Calculations with PBE in VASP supply the distance to the site's neighbours and change in volume per atom of the 15 point defects in crystals that contain antimony shown below.

| crystal | crystal structure | defect | mean distance to neighbours (Å) | change in volume (%) |
|---|---|---|---|---|
| Al4In4SbAs7 | Pm | S-doped, cell of 32 atoms | 2.6307 | 0.30 |
| La2AgIrSb2 | R3m | Mg-doped, cell of 24 atoms | 3.1144 | 1.17 |
| AlGaSbAs | R3m | Se-doped, +2% biaxial strain in the (0001) plane, cell of 28 atoms | 2.6740 | 0.50 |
| GaIn3Sb4 | Cm | 6.25% S | 2.6867 | -1.01 |
| Al3GaSb4 | R3m | Hg-doped, cell of 32 atoms | 2.7963 | 0.94 |
| GaSb | zinc blende | 25% Se | 2.6557 | -0.75 |
| RuSb2 | Pnnm | 6.25% Sn | 2.9129 | 0.24 |
| In4Sb3P | P-43m | Zn-doped, cell of 32 atoms | 2.6252 | -1.70 |
| LaSbTe | P4/nmm | Pb-doped, cell of 24 atoms | 3.3493 | 0.41 |
| In5Sb2As3 | Cm | 6.67% Hg | 2.7020 | -0.14 |
| Sr3SbN | Pm-3m | Bi-doped, cell of 35 atoms | 3.7045 | 0.34 |
| In4SbAs2P | R3m | Te-doped, cell of 32 atoms | 2.9329 | 0.96 |
| TlSbPF | R3m | Ge-doped, cell of 28 atoms | 2.4712 | -4.74 |
| AlGa3Sb3As | P3m1 | 16.7% Se | 2.5813 | -1.87 |
| Mo3Sb7 | Im-3m | 3.57% As | 2.7680 | -0.69 |

A tendency is apparent: the distance to the site's neighbours is mostly larger in those crystals where the change in volume per atom is larger. The tendency does not hold for Se-doped AlGaSbAs and RuSb2 with 6.25% Sn. With a change in volume per atom of 0.50 %, Se-doped AlGaSbAs lies above RuSb2 with 6.25% Sn at 0.24 %, yet the distance to the site's neighbours of Se-doped AlGaSbAs is smaller, with 2.6740 Å against 2.9129 Å. The distance to the site's neighbours ranges from 2.4712 Å for Ge-doped TlSbPF to 3.7045 Å for Bi-doped Sr3SbN.